Crystals with the fcc structure and their calculated volume per atom and elastic constant C44

The table below collects the volume per atom and elastic constant C44 of 16 crystals with the fcc structure, all of which were calculated at the MACE-MPA-0 level with MACE 0.3.16.

```
crystal  volume per atom (Å³)  C44 (GPa)
Ru                       14.0      270.9
Ir                       14.3      253.2
Rh                       14.1      185.8
Co                       10.9      146.1
Ni                       10.9      136.0
Tc                       14.7       87.6
Cu                       12.1       78.6
Ag                       18.0       41.0
Pm                       34.6       29.7
Al                       16.5       29.4
La                       36.8       23.1
Ac                       45.2       23.1
Mg                       22.9       21.5
Ca                       42.6       16.5
Ga                       18.8        7.7
In                       27.2        5.6
```

The data suggest that the elastic constant C44 is generally lower in crystals whose volume per atom is larger. One departure from the trend concerns Ac and In. Although the volume per atom of Ac is larger, at 45.2 Å³ compared with 27.2 Å³, its elastic constant C44 is higher, 23.1 GPa against 5.6 GPa. The comparison of La with Ga also breaks the pattern: with 36.8 Å³ against 18.8 Å³, La has the larger volume per atom of the two, while its elastic constant C44 (23.1 GPa) is higher than that of Ga (7.7 GPa).